**Crystals of space group Pmmm: formation energy and density of states near the Fermi level from calculations**

Each row is one of 9 crystals of space group Pmmm, and the columns give the formation energy and density of states near the Fermi level. The numbers are calculated, using PBE as implemented in CP2K.

```
crystal     formation energy (eV/atom)  DOS within 0.2 eV of the Fermi level (states/eV per atom)
Ta2Co3Ru3                        -0.19                                                       1.09
Ti3Al5                           -0.42                                                       0.59
Ta3As5                           -0.07                                                       0.55
Ti2TaNbSi4                       -0.39                                                       0.53
Ta3NbGe4                         -0.08                                                       0.45
Hf2SiGe                          -0.47                                                       0.44
HfNbGa4                          -0.23                                                       0.44
Ta3NbSi4                         -0.27                                                       0.41
AlCuAgPt                         -0.35                                                       0.37
```

Of all the crystals here, Ta2Co3Ru3 has the highest density of states near the Fermi level, at 1.09 states/eV per atom, and AlCuAgPt has the lowest, at 0.37 states/eV per atom. Knowing the formation energy of a crystal here doesn't let you guess its density of states near the Fermi level. There is no clear pattern between them.